Work function, surface energy, net spin moment per atom and density of states near the Fermi level across a set of films that contain manganese

In the unnamed code, with PBEsol, the work function, surface energy, net spin moment per atom and density of states near the Fermi level were calculated for 8 films that contain manganese, and the table reports the results.

```
crystal,crystal structure,film,work function (eV),surface energy (J/m²),net moment per atom (μB),DOS within 0.2 eV of the Fermi level (states/eV per atom)
NaMnP(100),P4/nmm,7.4 Å,3.3,1.17,0.7,0.645
MnFe2(10-10),P-3m1,13.6 Å,4.2,3.17,1.8,1.208
MnCoSb4(110),P2/m,5.7 Å,4.4,0.75,0.1,0.559
MnFeSeS(11-20),R3m,5.2 Å,4.4,0.81,1.3,0.770
Mn3As2(010),C2/m,3.5 Å,4.4,1.31,1.6,0.682
MnGaFeAs(001),P2_1,4.7 Å,4.5,1.22,1.2,0.567
MnNi3(311),Cu3Au type,6.3 Å,4.6,2.83,1.3,1.327
MnFeNiPt(110),P4mm,9.5 Å,4.8,2.31,1.9,0.837
```

Crystals with a higher surface energy mostly have a higher density of states near the Fermi level as well. An exception is MnGaFeAs(001) against MnFeSeS(11-20): MnGaFeAs(001) has the higher surface energy of the two (1.22 J/m² against 0.81 J/m²), yet its density of states near the Fermi level of 0.567 states/eV per atom is lower than that of MnFeSeS(11-20) (0.770 states/eV per atom). Of all entries, MnFe2(10-10) shows the highest surface energy and MnCoSb4(110) the lowest, with 3.17 J/m² and 0.75 J/m² respectively.